Surface energy and mean nearest-neighbour distance of films that contain lead

We calculated the surface energy and mean nearest-neighbour distance of 9 films that contain lead with PET-MAD-S 1.6 in UPET. The results are collected in the table below.

<table>
<tr><th>crystal</th><th>crystal structure</th><th>film</th><th>surface energy (J/m²)</th><th>mean nearest-neighbour distance (Å)</th></tr>
<tr><td>YAuPb(110)</td><td>half-Heusler</td><td>11.9 Å</td><td>1.08</td><td>2.911</td></tr>
<tr><td>WPb2(0001)</td><td>P6_222</td><td>12.7 Å</td><td>0.46</td><td>2.874</td></tr>
<tr><td>SnPbSeS(11-20)</td><td>R3m</td><td>6.4 Å</td><td>0.46</td><td>2.640</td></tr>
<tr><td>PtPb4(101)</td><td>P4/nbm</td><td>6.7 Å</td><td>0.41</td><td>2.781</td></tr>
<tr><td>InPb(11-20)</td><td>R-3m</td><td>10.5 Å</td><td>0.38</td><td>3.221</td></tr>
<tr><td>ZnPbS2(11-20)</td><td>R3m</td><td>5.8 Å</td><td>0.37</td><td>2.401</td></tr>
<tr><td>PbSnS2(10-10)</td><td>R-3m</td><td>8.3 Å</td><td>0.33</td><td>2.658</td></tr>
<tr><td>Pb2TeS(11-20)</td><td>R-3m</td><td>8.7 Å</td><td>0.25</td><td>2.823</td></tr>
<tr><td>InPb4Te5(100)</td><td>I4/mmm</td><td>4.5 Å</td><td>0.22</td><td>3.006</td></tr>
</table>

Knowing the surface energy of a crystal in this table does not tell us much about its mean nearest-neighbour distance. The mean nearest-neighbour distance is largest for InPb(11-20), at 3.221 Å, and smallest for ZnPbS2(11-20), at 2.401 Å.